The elastic constant C11, bulk modulus and elastic constant C33 shown here for 11 crystals that contain gallium come from SevenNet-0+D3(BJ) calculations run in SevenNet 0.13.0.

```
crystal             C11 (GPa)  bulk modulus (GPa)  C33 (GPa)
GaInTe2 (P-6m2)          51.6               25.25       36.1
GaInTeSe (R3m)           42.9               26.75       46.5
Ga8Se5S3 (P3m1)          73.4               27.47       37.4
GaInSe2 (P-6m2)          71.5               32.29       43.5
AlGaIn2Sb4 (R3m)         60.9               44.72       66.6
AlGaIn2Se6 (P-6m2)       70.0               61.56       94.9
AlGa4As4P (R3m)         110.4               69.30      118.7
AlGa4P5 (R3m)           120.7               79.85      126.3
Al2GaInS6 (R3)          146.8               88.66      129.0
AlGaIn2O6 (P-6m2)       262.9              181.79      276.8
GaAlN2 (P3m1)           345.4              194.76      338.2
```

In most cases, the crystals whose elastic constant C33 is higher also have a higher bulk modulus. Against the tendency, GaInTeSe has a higher elastic constant C33 than Ga8Se5S3 (46.5 GPa against 37.4 GPa) and still a bulk modulus that is lower, 26.75 GPa against 27.47 GPa. Of all entries, GaAlN2 has the highest bulk modulus, at 194.76 GPa, and GaInTe2 the lowest, at 25.25 GPa.